# Crystals of space group Cm that contain sulfur: calculated densities

I ran PBEsol calculations in VASP for 15 crystals of space group Cm that contain sulfur, and the table gives the densities that came out of them. I did not calculate the mean atomic mass. It comes directly from the chemical formula. These calculations cannot tell us whether every one of these crystals can actually be made. Some are known only on paper.

```
crystal        density (g/cm³)  mean atomic mass (u)
Mg3SeS2                   2.53                    36
Na2MgSnSe3S               3.32                    57
TiCu4GeS6                 4.36                    47
Ta3VS10                   4.42                    65
GeSnSb4S8                 4.58                    67
Mg2ZnCdSe2S2              4.90                    56
TiSn3Te2Se2S4             5.07                    79
Cu2HgGeTeSeS2             6.24                    84
Zr7HfS4                   6.66                    79
ZnCdHg4S6                 6.70                    98
Hf4TeSe2S5                6.76                    97
Sn3Pb3Te2SeS3             7.08                   117
Hf3TeSe4S                 7.39                   112
CdHg4Te4S                 7.44                   146
CdPb4SeS4                 7.63                   115
```

A higher density usually goes with a higher mean atomic mass here. Compare Mg2ZnCdSe2S2 with Ta3VS10. Although Mg2ZnCdSe2S2 has the higher density, 4.90 g/cm³ against 4.42 g/cm³, its mean atomic mass of 56 u is lower than that of Ta3VS10, 65 u. I find Ta3VS10 less dense than Mg2ZnCdSe2S2 even though its atoms are heavier. Each atom occupies 24.5 Å³, against 19.0 Å³ in Mg2ZnCdSe2S2, and this outweighs the extra mass. Of all the crystals here, CdPb4SeS4 has the highest density (7.63 g/cm³), while Mg3SeS2 has the lowest (2.53 g/cm³).